Density and mean nearest-neighbour distance of crystals of space group R3m

Calculated values (SevenNet-l3i5, SevenNet) of the density and mean nearest-neighbour distance for 11 crystals of space group R3m follow. Unlike the other columns, the mean atomic mass needs no calculation beyond the formula.

| crystal | density (g/cm³) | mean nearest-neighbour distance (Å) | mean atomic mass (u) |
|---|---|---|---|
| NaCNO | 1.83 | 1.524 | 16 |
| BeSiP2 | 2.46 | 2.180 | 25 |
| Si12SnPbC2 | 3.66 | 2.148 | 43 |
| Al3BAs4 | 3.82 | 2.351 | 49 |
| Si3Ge4Sn | 4.34 | 2.451 | 62 |
| AlCuO2 | 4.36 | 1.842 | 31 |
| MnFeAs2O6 | 4.37 | 1.869 | 36 |
| K2Nb2Se3O3 | 4.57 | 2.457 | 55 |
| Ga2In2SbP3 | 4.71 | 2.466 | 73 |
| CuSbSeO | 6.19 | 2.295 | 70 |
| ZrNbCN | 7.30 | 2.261 | 53 |

Density ranges from 1.83 g/cm³ for NaCNO to 7.30 g/cm³ for ZrNbCN. Crystals with a higher mean atomic mass mostly have a higher density as well.

The tendency fails for Si12SnPbC2 and AlCuO2. Although Si12SnPbC2 has the higher mean atomic mass (43 u against 31 u), its density is lower (3.66 g/cm³ against 4.36 g/cm³). Density is mean atomic mass over volume per atom. For Si12SnPbC2 the heavier atoms are outweighed by the larger volume per atom (19.47 Å³ against 11.67 Å³), so Si12SnPbC2 is less dense than AlCuO2. One more exception: for Al3BAs4 the mean atomic mass is higher than for MnFeAs2O6, 49 u compared with 36 u, but the density is lower, 3.82 g/cm³ compared with 4.37 g/cm³. The volume per atom of Al3BAs4 is 21.28 Å³, that of MnFeAs2O6 only 13.54 Å³. This outweighs the heavier atoms of Al3BAs4, which is therefore the less dense crystal.